## Band gaps of crystals of space group Cm that contain bismuth

Calculated values, PBE in Quantum ESPRESSO 7.5: band gaps for 11 crystals of space group Cm that contain bismuth, one row per crystal. The crystal structures had been relaxed with PBEsol before these calculations. Mean atomic masses follow from the formulas alone. PBE tends to give band gaps smaller than the measured values. A caveat: calculations of this kind don't show which of these crystals can be made, and a few exist only in theory.

| crystal | mean atomic mass (u) | band gap (eV) |
|---|---|---|
| Tl5BiSb4 | 171.8 | 0.000 |
| Ge2Bi2Te5 | 133.5 | 0.228 |
| Ge2Bi2Te4Se | 128.1 | 0.268 |
| In5BiSb4 | 127.0 | 0.000 |
| Ni3Sn2Bi2 | 118.8 | 0.000 |
| Mn4AlPd2Bi | 83.6 | 0.000 |
| SrTaPbBiO6 | 78.1 | 2.072 |
| TaBi2SbO8 | 70.7 | 2.633 |
| Ga2BiN3 | 65.1 | 0.630 |
| TaInBiSbO8 | 62.9 | 2.184 |
| Sc2InBiO6 | 51.0 | 2.459 |

On the whole the band gap falls as the mean atomic mass rises, with some exceptions. Ge2Bi2Te4Se and Mn4AlPd2Bi do not fit the trend: mean atomic mass 128.1 u against 83.6 u, yet band gap 0.268 eV against 0.000 eV, so the band gap of Ge2Bi2Te4Se is larger. Ge2Bi2Te5 and Ni3Sn2Bi2 likewise do not fit. I get a higher mean atomic mass for Ge2Bi2Te5 (133.5 u) than for Ni3Sn2Bi2 (118.8 u), and still the band gap of Ge2Bi2Te5 (0.228 eV) is larger than that of Ni3Sn2Bi2 (0.000 eV). The 4 crystals that contain oxygen have a mean band gap of 2.337 eV, the others one of 0.161 eV.